I calculated maximum gap near the Fermi level, change in volume per atom and distance to the site's neighbours for 8 point defects in crystals that contain magnesium with PBEsol, using VASP. The results are collected in the table below.

<table>
<tr><th>crystal</th><th>crystal structure</th><th>defect</th><th>max. gap near the Fermi level (eV)</th><th>change in volume (%)</th><th>mean distance to neighbours (Å)</th></tr>
<tr><td>MgCdTe2</td><td>R3m</td><td>14.3% V, +0.75% biaxial strain in the (0001) plane</td><td>0.7</td><td>-0.198</td><td>2.71</td></tr>
<tr><td>BaMg2P2</td><td>P-3m1</td><td>25% Rb</td><td>1.2</td><td>0.825</td><td>3.31</td></tr>
<tr><td>MgCdS2</td><td>R-3m</td><td>Al-doped, cell of 28 atoms</td><td>1.3</td><td>-1.075</td><td>2.50</td></tr>
<tr><td>MgAl2O4</td><td>R3m</td><td>12.5% Ge</td><td>2.6</td><td>2.895</td><td>2.06</td></tr>
<tr><td>Mg4ZrSnO8</td><td>P2/m</td><td>12.5% Bi</td><td>2.6</td><td>6.386</td><td>2.37</td></tr>
<tr><td>Na2MgC2O6</td><td>R-3</td><td>Pb-doped, cell of 44 atoms</td><td>2.7</td><td>3.424</td><td>2.61</td></tr>
<tr><td>MgO</td><td>rock salt</td><td>Zn-doped, cell of 54 atoms</td><td>4.3</td><td>0.166</td><td>2.13</td></tr>
<tr><td>MgF2</td><td>P4_2/mnm</td><td>Al-doped, cell of 24 atoms</td><td>6.4</td><td>1.771</td><td>1.87</td></tr>
</table>

As a rule, the maximum gap near the Fermi level is smaller where the distance to the site's neighbours is larger, though not in every case. Pb-doped Na2MgC2O6 and MgAl2O4 with 12.5% Ge are an exception. Pb-doped Na2MgC2O6 has the larger distance to the site's neighbours (2.61 Å against 2.06 Å). Yet its maximum gap near the Fermi level is larger, at 2.7 eV against 2.6 eV. I find the largest maximum gap near the Fermi level for Al-doped MgF2 (6.4 eV) and the smallest for MgCdTe2 with 14.3% V (0.7 eV).